The following table contains density and volume per atom for 10 crystals that contain sulfur. The values were calculated with the unnamed code at the rVV10 level. The column of mean atomic masses is taken from the formulas and does not stem from the calculations.

| crystal | structure | density (g/cm³) | volume per atom (Å³) | mean atomic mass (u) |
|---|---|---|---|---|
| WSnS4 | P-6m2 | 5.742 | 20.763 | 71.8 |
| TiMoS4 | C2/m | 4.003 | 18.808 | 45.3 |
| SnPbSeS | Pmn2_1 | 6.405 | 28.319 | 109.2 |
| H6C12S4N2Cl2O | P-1 | 1.903 | 12.711 | 14.6 |
| W3SnSe4S4 | P-6m2 | 7.307 | 21.102 | 92.9 |
| GaS | P6_3/mmc | 3.795 | 22.271 | 50.9 |
| GeSnSeS | Pmc2_1 | 4.912 | 25.557 | 75.6 |
| Al2Si2TeS | P2/m | 2.996 | 24.924 | 45.0 |
| TiS2 | P6_3/mmc | 3.153 | 19.659 | 37.3 |
| Bi4Te2Se3S | Pm | 7.190 | 31.413 | 136.0 |

Crystals with a higher mean atomic mass tend to have a larger volume per atom as well. Against this trend, the volume per atom of WSnS4 (20.763 Å³) is smaller than that of Al2Si2TeS (24.924 Å³), even though the mean atomic mass of WSnS4 (71.8 u) is higher than that of Al2Si2TeS (45.0 u). The mean volume per atom amounts to 26.598 Å³ among the 4 crystals that contain selenium and to 19.856 Å³ among the rest.